The table lists outward shift of the neighbours, defect formation energy and maximum shift of a host atom for 7 point defects in crystals that contain mercury, all computed with PBE in CP2K.

| crystal | crystal structure | defect | mean outward shift of neighbours (Å) | defect formation energy (eV) | max. shift of a host atom (Å) |
|---|---|---|---|---|---|
| ZnHgS2 | Cm | S vacancy (next to 3 Hg and 1 Zn), +0.5% biaxial strain in the (10-10) plane, cell of 31 atoms | -0.325 | 0.67 | 0.7 |
| Hg5Te2S3 | R3m | Hg vacancy (site 5 of 5), cell of 29 atoms | -0.398 | 1.15 | 0.4 |
| Cs2HgPdI6 | I4/mmm | Hg vacancy, cell of 39 atoms | 0.541 | 1.19 | 0.5 |
| LaHg | CsCl type | Hg vacancy, cell of 31 atoms | -0.030 | 1.51 | 0.0 |
| ZnCdHgTe3 | Imm2 | Cd vacancy, cell of 29 atoms | -0.242 | 2.36 | 0.3 |
| CdHg2Te2Se | P3m1 | Cd vacancy, cell of 23 atoms | -0.116 | 2.40 | 0.3 |
| Cs2CdHgF6 | Fm-3m | Cs vacancy, cell of 29 atoms | 0.084 | 5.64 | 0.1 |

A larger maximum shift of a host atom usually goes with a lower defect formation energy. One exception is the Cd vacancy in CdHg2Te2Se. Its maximum shift of a host atom is larger than that of the Hg vacancy in LaHg (0.3 Å vs 0.0 Å), but its defect formation energy is higher (2.40 eV vs 1.51 eV). At 0.7 Å, the maximum shift of a host atom of the S vacancy in ZnHgS2 is the largest here. The maximum shift of a host atom of the Hg vacancy in LaHg, 0.0 Å, is the smallest. Energies refer to neutral defects, and the pure elements serve as the reservoir for exchanged atoms.